Calculations with PBEsol+D3 in SIESTA yielded the shear modulus and density of 6 crystals that contain silver, which are listed below. The mean atomic mass is not a calculated quantity but follows directly from the chemical formula.

```
crystal     structure  shear modulus (GPa)  mean atomic mass (u)  density (g/cm³)
Al2AgAuS4         I-4                   14                    61            4.988
AlAgS2          I-42d                   18                    50            4.049
AgBiPCl           R3m                   17                    96            7.098
AlAgO2           R-3m                   46                    42            6.368
Ag2SiF6         Fm-3m                   18                    40            5.502
CsKAgSbCl6      F-43m                   15                    61            3.611
```

Crystals with a higher shear modulus tend to have a lower mean atomic mass. An exception is AgBiPCl: its shear modulus (17 GPa) is higher than that of Al2AgAuS4 (14 GPa), yet its mean atomic mass (96 u) is higher than that of Al2AgAuS4 (61 u). The highest shear modulus in the table is that of AlAgO2, at 46 GPa, whereas Al2AgAuS4, at 14 GPa, has the lowest.